# Films that contain gallium and their mean nearest-neighbour distance and surface energy

The table lists the mean nearest-neighbour distance and surface energy of 17 films that contain gallium. All values were calculated with PET-OMAD-S in UPET.

```
crystal            crystal structure    film  mean nearest-neighbour distance (Å)  surface energy (J/m²)
GaAlN2(11-20)                   P3m1   4.7 Å                                 1.84                   2.15
AlGaAsP(11-20)                  P3m1   7.9 Å                                 2.36                   0.74
Al2GaInSb2P2(010)                 Cm  10.4 Å                                 2.46                   0.49
AlGa4P5(11-20)                   R3m   7.7 Å                                 2.33                   0.90
ScGaN2(001)                    Fd-3m   4.4 Å                                 2.11                   0.99
Ga2InSbP2(11-20)                P3m1   6.1 Å                                 2.44                   0.52
AlGaO3(11-20)                    R3c   9.8 Å                                 1.86                   1.75
GaCuO2(11-20)               P6_3/mmc   4.5 Å                                 1.83                   1.12
Ga3InSbAs3(010)                   Cm   6.2 Å                                 2.49                   0.55
Ga4InSb2As3(010)                  Cm   6.3 Å                                 2.50                   0.55
GaN(110)                 zinc blende   4.8 Å                                 1.88                   1.94
Ga2PN(11-20)                    P3m1   3.5 Å                                 1.94                   0.41
AlGa2As3(100)                   Imm2   6.0 Å                                 2.44                   0.72
YGa3(111)                 Cu3Au type  14.6 Å                                 2.92                   0.96
MgScGaO4(11-20)                  R3m   5.0 Å                                 1.93                   1.36
GaIn2N3(100)                  Cmc2_1  15.6 Å                                 2.01                   1.54
AlGa2Sb2P(11-20)                P3m1   6.3 Å                                 2.49                   0.57
```

The surface energy is highest for GaAlN2(11-20), at 2.15 J/m². It is lowest for Ga2PN(11-20), at 0.41 J/m². The surface energy and the mean nearest-neighbour distance tend to move in opposite directions. A higher surface energy usually goes with a smaller mean nearest-neighbour distance. YGa3(111) and Ga2PN(11-20) break the pattern. The surface energy is 0.96 J/m² for YGa3(111) and 0.41 J/m² for Ga2PN(11-20). The mean nearest-neighbour distance is 2.92 Å for YGa3(111) and 1.94 Å for Ga2PN(11-20), so that of YGa3(111) is larger.